The table below holds calculated values of lattice parameter c, mean nearest-neighbour distance, band gap and density for 11 crystals of space group I4_1/a. All of them come from PW91 runs in SIESTA.

| crystal | c (Å) | mean nearest-neighbour distance (Å) | band gap (eV) | density (g/cm³) |
|---|---|---|---|---|
| SrAu2O4 | 10.3074 | 2.127 | 1.4 | 9.0 |
| Au2PbO4 | 10.3639 | 2.135 | 0.2 | 10.7 |
| BaAu2O4 | 10.4164 | 2.147 | 1.3 | 9.0 |
| HfSiO4 | 10.5215 | 1.751 | 4.8 | 7.6 |
| HfSnO4 | 10.6789 | 2.050 | 2.6 | 8.5 |
| LuVO4 | 11.1225 | 1.838 | 2.5 | 6.9 |
| VInO4 | 11.1964 | 1.831 | 1.5 | 5.5 |
| TaBiO4 | 11.4516 | 1.986 | 3.4 | 9.1 |
| KIO4 | 12.9184 | 2.010 | 1.8 | 3.5 |
| KBrO4 | 13.7273 | 1.860 | 2.6 | 3.0 |
| KClO4 | 13.7405 | 1.714 | 5.0 | 2.5 |

The mean nearest-neighbour distance and the band gap largely move in opposite directions. HfSnO4 and VInO4 go against this tendency: HfSnO4 has the larger mean nearest-neighbour distance (2.050 Å against 1.831 Å), yet its band gap is larger (2.6 eV against 1.5 eV). Likewise, TaBiO4 shows a larger mean nearest-neighbour distance than LuVO4 (1.986 Å versus 1.838 Å) and still has a band gap (3.4 eV) that is larger than that of LuVO4 (2.5 eV). Of all entries, KClO4 reaches the largest band gap (5.0 eV), while Au2PbO4 stays at the smallest (0.2 eV). Along KClO4 5.0 eV, KBrO4 2.6 eV, KIO4 1.8 eV, one element descends its group and the band gap falls step by step. Averaged over the 3 crystals that contain gold, the band gap is 1.0 eV. The remaining crystals average 3.0 eV.